Calculated density and mean nearest-neighbour distance of crystals that contain germanium

Here we summarize PBEsol calculations in VASP of the density and mean nearest-neighbour distance for 12 crystals that contain germanium. Unlike the other columns, the mean atomic mass is taken from the formula rather than calculated.

| crystal | mean atomic mass (u) | density (g/cm³) | mean nearest-neighbour distance (Å) |
|---|---|---|---|
| Ta2Ge2BiSb (P4mm) | 139.65 | 12.00 | 2.761 |
| Ge2O3 (P2_1/c) | 38.65 | 5.82 | 1.921 |
| In2CuGeO6 (P-6m2) | 46.18 | 6.55 | 1.949 |
| MgGeO2 (Amm2) | 32.23 | 4.63 | 1.984 |
| Pd6Si2Ge (P-62c) | 85.26 | 10.01 | 2.471 |
| Y2HfGeO7 (Cm) | 49.18 | 5.47 | 1.908 |
| Ge3Sb4 (P31c) | 100.70 | 5.52 | 2.697 |
| MoGeS3 (P2_1/m) | 52.95 | 4.88 | 2.393 |
| CoPdPt2Si2Ge2 (I4mm) | 94.62 | 11.12 | 2.413 |
| Ta2GeTe (Imm2) | 140.53 | 12.30 | 2.657 |
| PtIr3Si2Ge2 (Pm) | 121.65 | 13.51 | 2.429 |
| Co4SiGe3 (Cm) | 60.21 | 7.97 | 2.338 |

There is a tendency for the mean atomic mass and the mean nearest-neighbour distance to rise together, so a higher mean atomic mass usually comes with a larger mean nearest-neighbour distance. The trend does not hold for Y2HfGeO7 and MgGeO2. With 49.18 u against 32.23 u, Y2HfGeO7 has the higher mean atomic mass, and still its mean nearest-neighbour distance, at 1.908 Å, is smaller than that of MgGeO2, at 1.984 Å. The mean nearest-neighbour distance is largest for Ta2Ge2BiSb, with 2.761 Å, and smallest for Y2HfGeO7, with 1.908 Å.